# Formation energy and volume per atom of crystals of space group C2/m

Using PBE+U as implemented in VASP 6.6.1, the formation energy and volume per atom of 11 crystals of space group C2/m were calculated. The results are shown below. The mean atomic mass is taken from the formula of each crystal, not from the calculations.

| crystal | mean atomic mass (u) | formation energy (eV/atom) | volume per atom (Å³) |
|---|---|---|---|
| NaHf2CoF11 | 43.19 | −3.70 | 14.48 |
| Y5V2O12 | 38.86 | −3.54 | 12.98 |
| La2Tm2NiO7 | 65.53 | −3.42 | 13.98 |
| Ba3Ta2FeO9 | 64.92 | −3.24 | 14.21 |
| Li2Ti7V2O19 | 25.16 | −3.19 | 11.89 |
| Ca2V2CrO8 | 27.85 | −2.78 | 12.33 |
| Li4Mn3ZnO8 | 24.12 | −2.08 | 9.37 |
| V2Cr2TlO10 | 38.02 | −1.97 | 13.89 |
| RbCoMo2O8 | 38.69 | −1.95 | 18.37 |
| VRePb2O6 | 74.75 | −1.88 | 13.12 |
| CsRb2FeO3 | 58.24 | −1.58 | 22.42 |

- Among these crystals, CsRb2FeO3 has the highest formation energy, at −1.58 eV/atom, and NaHf2CoF11 the lowest, at −3.70 eV/atom.
- No clear connection between the volume per atom and the formation energy can be seen among these crystals.
- A similar volume per atom does not mean a similar formation energy here: La2Tm2NiO7 and V2Cr2TlO10 have volumes per atom of 13.98 Å³ and 13.89 Å³, but formation energies of −3.42 eV/atom and −1.97 eV/atom.

These results do not establish that every crystal listed can be made. Some of them are known only from calculations.